Calculated minimum direct gaps of crystals of three elements

This table covers 19 crystals of three elements. Their minimum direct gaps were obtained from calculations with SCAN in VASP. All structures had been relaxed with PBE prior to the calculations reported here. The mean atomic mass is not a calculated result but follows directly from the chemical formula.

```
crystal           minimum direct gap (eV)  mean atomic mass (u)
AlGa3O6 (R3)                        3.786                  33.2
LaNO4 (I4_1/amd)                    3.934                  36.2
Zr3HfO8 (I-42m)                     4.777                  48.3
SrTiO3 (P4mm)                       2.809                  36.7
Pb4SeS3 (R-3m)                      0.704                 125.5
NaGeI3 (P2_1/m)                     2.716                  95.3
Cd5Te4S (R3m)                       0.512                 110.5
CaGa2P2 (R-3m)                      0.833                  48.3
KFeS2 (C2/c)                        1.385                  39.8
Ni2SO (R-3m)                        2.190                  41.4
Cd4TeSe3 (P-43m)                    0.763                 101.8
TaNb3N4 (Pmm2)                      0.819                  64.5
TiSi2O6 (C222)                      4.638                  22.2
ZrPbTe3 (P4mm)                      0.692                 136.2
Ga4AsP3 (Cm)                        1.441                  55.8
TiGe3O8 (Pmmm)                      1.611                  32.8
AlGaO3 (R3c)                        4.333                  28.9
Rb5ICl4 (P4/mmm)                    4.403                  69.6
ZrTiO4 (P-4m2)                      2.742                  33.8
```

The minimum direct gap ranges from 0.512 eV for Cd5Te4S to 4.777 eV for Zr3HfO8. In most pairs of crystals, the one whose mean atomic mass is higher has the smaller minimum direct gap. Take Rb5ICl4 and TiGe3O8. The mean atomic mass of Rb5ICl4 is higher, 69.6 u against 32.8 u, but its minimum direct gap, 4.403 eV, is larger than that of TiGe3O8, 1.611 eV. The tendency is also broken by Zr3HfO8 and ZrTiO4, since the higher mean atomic mass belongs to Zr3HfO8 (48.3 u, against 33.8 u for ZrTiO4) while Zr3HfO8 has the larger minimum direct gap (4.777 eV, against 2.742 eV). A close match in mean atomic mass between AlGa3O6 (33.2 u) and TiGe3O8 (32.8 u) does not extend to the minimum direct gap, which is 3.786 eV and 1.611 eV respectively. The 3 crystals that contain tellurium have a mean minimum direct gap of 0.656 eV. For the others, the mean is 2.695 eV.